Computed band gap and formation energy for crystals of space group P-3m1

Using HSE06 in VASP, we calculated the band gap and formation energy of 7 crystals of space group P-3m1, and the results are collected in the table below. The mean atomic mass is given by the formula of each crystal, not by the calculations.

\begin{tabular}{lrrr}
\hline
crystal & mean atomic mass (u) & band gap (eV) & formation energy (eV/atom) \\
\hline
CaCu2S2 & 46.3 & 2.4 & -1.1066 \\
SrMg2As2 & 57.2 & 2.0 & -1.1093 \\
CaCu2Se2 & 65.0 & 1.8 & -1.0420 \\
Li6I3N & 43.6 & 3.0 & -0.9538 \\
MgPb2SeS2 & 97.0 & 0.8 & -0.8255 \\
BaMg2As2 & 67.2 & 1.7 & -1.1122 \\
CaCu2Te2 & 84.5 & 1.9 & -0.8271 \\
\hline
\end{tabular}

A higher mean atomic mass tends to go with a smaller band gap in this table. One pair that breaks the pattern is CaCu2Te2 and CaCu2Se2. Although CaCu2Te2 has a higher mean atomic mass (84.5 u, compared with 65.0 u for CaCu2Se2), its band gap is larger (1.9 eV, compared with 1.8 eV). The series CaCu2S2 2.4 eV, CaCu2Se2 1.8 eV, CaCu2Te2 1.9 eV, in which only one element moves down its group, shows no steady trend in the band gap. For band gap, Li6I3N sits at the upper end of the table with 3.0 eV and MgPb2SeS2 at the lower end with 0.8 eV. A mean band gap of 1.5 eV for the 3 crystals that contain magnesium compares with 2.3 eV for all the others.